## Table of formation energy and Poisson's ratio for crystals of two elements

For 9 crystals of two elements I have put together the formation energy and Poisson's ratio below. None of these numbers are measured. They come from AM05 calculations run in SIESTA.

```
crystal               formation energy (eV/atom)  Poisson's ratio
AlN (wurtzite)                            -1.495            0.251
Ni3Au (Cu3Au type)                         0.144            0.334
VC (rock salt)                            -0.542            0.215
LiLa3 (Cu3Au type)                         0.156            0.363
LiAg7 (Fm-3m)                             -0.059            0.333
YBi (rock salt)                           -0.948            0.265
Ti2Ni (antifluorite)                       0.135            0.472
La2O3 (P-3m1)                             -3.450            0.318
CdTe (wurtzite)                           -0.355            0.345
```

On the whole, the Poisson's ratio goes up with the formation energy: where the formation energy is higher, the Poisson's ratio is mostly higher too. The tendency does not hold for VC and La2O3. Although VC has a higher formation energy (-0.542 eV/atom against -3.450 eV/atom), its Poisson's ratio (0.215) is lower than that of La2O3 (0.318). Of the crystals in the table, Ti2Ni has the highest Poisson's ratio (0.472) and VC the lowest Poisson's ratio (0.215).